**Net spin moment per atom, density of states near the Fermi level and work function across films that contain selenium**

Below are net spin moment per atom, density of states near the Fermi level and work function of 6 films that contain selenium. The values come from LDA calculations run in CP2K 2026.2. Before this step, each structure was relaxed with PBEsol.

```
crystal         crystal structure                     film  net moment per atom (μB)  DOS within 0.2 eV of the Fermi level (states/eV per atom)  work function (eV)
V5Se2O8(100)                    –  11 Å, Se at the surface                     0.337                                                       0.48               5.234
Cu3SeO2(101)                    –   8 Å, Se at the surface                     0.000                                                       0.55               5.050
KTiSe2(11-20)                 R3m                    5.6 Å                     0.000                                                       0.51               3.353
Co3Se4(001)                  C2/m                    5.3 Å                     0.178                                                       0.86               5.021
MnZnSe2(10-10)              P-3m1                    9.8 Å                     1.213                                                       0.22               5.037
MnCdSeS(11-20)                R3m                    7.6 Å                     1.237                                                       0.17               4.561
```

Net spin moment per atom and density of states near the Fermi level tend to move in opposite directions: where net spin moment per atom is larger, density of states near the Fermi level is usually lower. An exception: Co3Se4(001) has a larger net spin moment per atom than KTiSe2(11-20) (0.178 μB, 0.000 μB), while its density of states near the Fermi level of 0.86 states/eV per atom is higher than the 0.51 states/eV per atom of KTiSe2(11-20).